For 11 crystals that contain nickel we calculated the formation energy and net spin moment per atom with PBE in VASP, and the results are in the table below.

<table>
<tr><th>crystal</th><th>structure</th><th>formation energy (eV/atom)</th><th>net moment per atom (μB)</th></tr>
<tr><td>NiPd</td><td>WC type</td><td>0.091</td><td>0.6</td></tr>
<tr><td>V6Ni16Si7</td><td>Fm-3m</td><td>−0.468</td><td>0.2</td></tr>
<tr><td>MgMn2NiB2</td><td>P6_422</td><td>−0.174</td><td>0.8</td></tr>
<tr><td>Y3Ni4Ge4</td><td>Immm</td><td>−0.738</td><td>0.0</td></tr>
<tr><td>Nb3Ni4B7</td><td>Cmcm</td><td>−0.558</td><td>0.0</td></tr>
<tr><td>LaInNi5</td><td>P6_3/mmc</td><td>−0.294</td><td>0.1</td></tr>
<tr><td>Fe4CoNi4Pt</td><td>Pm</td><td>−0.054</td><td>1.5</td></tr>
<tr><td>LuNiP2</td><td>Cmmm</td><td>−0.823</td><td>0.0</td></tr>
<tr><td>La2In11Ni15</td><td>Cm</td><td>−0.219</td><td>0.0</td></tr>
<tr><td>FeNi4Ir2Ge</td><td>P4/mmm</td><td>−0.119</td><td>0.7</td></tr>
<tr><td>LaNi3B</td><td>Imma</td><td>−0.444</td><td>0.0</td></tr>
</table>

- In terms of formation energy, LuNiP2 sits at the low end with −0.823 eV/atom and NiPd at the high end with 0.091 eV/atom.
- On the whole, the formation energy and the net spin moment per atom go up together: a higher formation energy tends to come with a larger net spin moment per atom.
- La2In11Ni15 and V6Ni16Si7 go the other way. Although the formation energy of La2In11Ni15 (−0.219 eV/atom) is higher than that of V6Ni16Si7 (−0.468 eV/atom), the net spin moment per atom of La2In11Ni15 (0.0 μB) is smaller than that of V6Ni16Si7 (0.2 μB).
- Likewise, NiPd has the higher formation energy when set against MgMn2NiB2 (0.091 eV/atom and −0.174 eV/atom), yet its net spin moment per atom is smaller, with 0.6 μB for NiPd and 0.8 μB for MgMn2NiB2.